Calculated minimum direct gap, minimum optical phonon frequency, maximum zone-centre phonon frequency without LO shift and density for crystals that contain silicon

The table lists minimum direct gap, minimum optical phonon frequency, maximum zone-centre phonon frequency without LO shift and density for 15 crystals that contain silicon. All values were calculated with PBEsol in the unnamed plane-wave code.

```
crystal,minimum direct gap (eV),min. optical phonon at Γ (cm⁻¹),"max. phonon at Γ, no LO shift (cm⁻¹)",density (g/cm³)
CaZnSi2O6 (C2/c),4.24,103.59,1023,3.86
Si4SnC5 (I-4m2),1.11,138.99,876,4.27
ZrHfSi2O8 (Cm),4.52,114.20,935,5.40
Hf3Si3N8 (P-6),2.31,-92.77,959,6.48
Si7GeC8 (Pm),1.94,158.97,894,3.60
CaLa2SiO6 (R-3),4.28,85.79,719,6.01
Ca2SiGeN4 (I-4),3.66,148.82,828,3.96
Mg2SiSnN4 (I-4),2.41,225.77,768,4.27
HfSiO4 (P2),4.67,46.97,1068,4.85
ZrSi5Ge6 (C2),0.41,38.66,387,4.10
MgSiP2 (I-42d),1.15,114.74,480,2.29
ZnCu2SiS4 (Pmn2_1),1.36,63.11,510,4.13
Si3Ge (P2_1/m),0.18,64.59,495,3.16
Ca3SiSe (Imma),0.42,-65.44,286,2.53
Si3SnO8 (P-4m2),3.60,-131.31,1193,2.35
```

4.67 eV for HfSiO4 is the largest minimum direct gap listed. The smallest is 0.18 eV, for Si3Ge. Crystals with a higher maximum zone-centre phonon frequency without LO shift mostly have a larger minimum direct gap as well. Against the trend, Hf3Si3N8 has a higher maximum zone-centre phonon frequency without LO shift than CaLa2SiO6, 959 cm⁻¹ against 719 cm⁻¹, and a minimum direct gap that is smaller, 2.31 eV against 4.28 eV. Phonon frequencies below zero in the table are imaginary ones. Their presence means that this form of the structure is not stable.